### Films with (001) faces, calculated mean nearest-neighbour distance and surface energy

This section collects mean nearest-neighbour distance and surface energy for 16 films with (001) faces. All values are my own SevenNet-0+D3(BJ) results from SevenNet 0.13.0.

| crystal | crystal structure | film | mean nearest-neighbour distance (Å) | surface energy (J/m²) |
|---|---|---|---|---|
| SiGeO4(001) | P2_1/c | 4.7 Å | 1.66 | 1.081 |
| ScNbO4(001) | P2/c | 5.1 Å | 1.92 | 1.288 |
| SnO2(001) | rutile | 4.8 Å | 1.99 | 2.103 |
| GeSnO4(001) | P2_1/c | 10.2 Å | 1.90 | 1.533 |
| TaNO(001) | P2_1/c | 10.3 Å | 1.96 | 1.965 |
| ZrO2(001) | I4_1/amd | 13.5 Å | 2.09 | 1.319 |
| ScTaO4(001) | P2/c | 10.3 Å | 1.94 | 1.550 |
| Mg2ZnO3(001) | Immm | 13.6 Å | 2.07 | 2.504 |
| BeO(001) | P4_2/mnm | 12.1 Å | 1.59 | 2.138 |
| CsI(001) | rock salt | 7.6 Å | 3.81 | 0.109 |
| ZrSO(001) | P2_13 | 5.6 Å | 2.12 | 1.573 |
| AgReO4(001) | I4_1/a | 11.6 Å | 1.89 | 0.385 |
| NaCO2(001) | P2_1/c | 20.8 Å | 1.53 | 1.504 |
| TiSiO4(001) | P2/c | 8.9 Å | 1.78 | 1.459 |
| ZrTiO4(001) | P2/c | 7.6 Å | 1.94 | 1.196 |
| TiO2(001) | I4_1/amd | 7.1 Å | 1.94 | 1.318 |

At the top end of surface energy is Mg2ZnO3(001) with 2.504 J/m². At the bottom end is CsI(001) with 0.109 J/m². The surface energy and the mean nearest-neighbour distance do not follow each other in any clear way here.